The table below lists the gap between filled and empty levels, outward shift of the neighbours and defect formation energy of 8 point defects in crystals that contain oxygen. All values were calculated with LDA using GPAW.

\begin{tabular}{lrrrrr}
\hline
crystal & crystal structure & defect & gap between filled and empty levels (eV) & mean outward shift of neighbours (Å) & defect formation energy (eV) \\
\hline
ZrHfO4 & P-4m2 & Zr vacancy, −0.75\% biaxial strain in the (001) plane, cell of 23 atoms & 0.00 & 0.09 & 17.520 \\
Mg2ZnO3 & P-3m1 & O vacancy (next to 3 Mg and 3 Zn), +1.2\% biaxial strain in the (0001) plane, cell of 23 atoms & 1.93 & -0.04 & 5.871 \\
Ba3SrTa2O9 & P-3m1 & Ta vacancy, cell of 29 atoms & 0.00 & -0.02 & 18.446 \\
GeO2 & P3\_221 & O vacancy, cell of 26 atoms & 3.40 & -0.26 & 0.589 \\
BaSrTi2O6 & Cm & O vacancy (site 3 of 4), cell of 29 atoms & 0.00 & 0.09 & 5.596 \\
Ge4SN4O & Cm & Ge vacancy (4-fold site), cell of 29 atoms & 0.08 & -0.01 & 10.578 \\
Si3GeO8 & C2 & Si vacancy (site 2 of 2), cell of 23 atoms & 0.99 & -0.29 & 15.577 \\
SiGeO4 & P2\_1 & O vacancy (site 4 of 4), cell of 23 atoms & 4.35 & -0.27 & 4.177 \\
\hline
\end{tabular}

On average, the outward shift of the neighbours is -0.21 Å for the 4 crystals that contain germanium and 0.03 Å for the rest. There is a tendency in the table for the outward shift of the neighbours to be smaller where the gap between filled and empty levels is larger. The tendency is not without exceptions. Compare the O vacancy in GeO2 with the Si vacancy in Si3GeO8: the gap between filled and empty levels of the O vacancy in GeO2, 3.40 eV, is larger than the 0.99 eV of the Si vacancy in Si3GeO8, and yet the outward shift of the neighbours of the O vacancy in GeO2, -0.26 Å, is larger than that of the Si vacancy in Si3GeO8, -0.29 Å. The defect energies are for neutral defects, with atoms taken from or returned to the pure elements.